## Crystals of space group P-4m2: maximum zone-centre phonon frequency without LO shift, formation energy and volume per atom from calculation

The table lists the calculated maximum zone-centre phonon frequency without LO shift, formation energy and volume per atom of 15 crystals of space group P-4m2, obtained at the SevenNet-0 level with SevenNet.

| crystal | max. phonon at Γ, no LO shift (cm⁻¹) | formation energy (eV/atom) | volume per atom (Å³) |
|---|---|---|---|
| CaScGaC2 | 521.01 | 0.7212 | 16.3 |
| MnFeNi3Pd3 | 217.92 | −0.0467 | 13.1 |
| Cu2NF | 558.81 | −0.1428 | 11.9 |
| Al2WMo5 | 304.64 | −0.2512 | 15.4 |
| KVCuN2 | 389.29 | −0.2651 | 15.2 |
| Pb2SeS | 174.63 | −0.4269 | 38.0 |
| Li2NbSe2 | 413.48 | −0.6072 | 21.6 |
| HfPtS4 | 333.05 | −0.6160 | 19.2 |
| CaZnO2 | 454.13 | −2.1111 | 13.7 |
| Si3SnO8 | 1171.03 | −2.4096 | 19.8 |
| ScNbO4 | 624.61 | −2.9008 | 10.7 |
| LaTaO4 | 662.14 | −2.9608 | 12.5 |
| YTaO4 | 673.45 | −3.0637 | 11.6 |
| ScTaO4 | 668.39 | −3.0746 | 10.7 |
| HfTiO4 | 664.37 | −3.2061 | 10.7 |

The maximum zone-centre phonon frequency without LO shift and the formation energy tended to move in opposite directions in this table. One exception was CaScGaC2 compared with Pb2SeS. Its maximum zone-centre phonon frequency without LO shift was higher, at 521.01 cm⁻¹ versus 174.63 cm⁻¹, but its formation energy, at 0.7212 eV/atom, was higher than the −0.4269 eV/atom of Pb2SeS. For the 7 crystals that contain oxygen, the average maximum zone-centre phonon frequency without LO shift was 702.59 cm⁻¹. The remaining crystals averaged 364.10 cm⁻¹. The maximum zone-centre phonon frequency without LO shift ranged from 174.63 cm⁻¹ for Pb2SeS to 1171.03 cm⁻¹ for Si3SnO8. The series ScTaO4 668.39 cm⁻¹, YTaO4 673.45 cm⁻¹, LaTaO4 662.14 cm⁻¹ replaced one element by the next one down its group, but the maximum zone-centre phonon frequency without LO shift did not change in one direction only.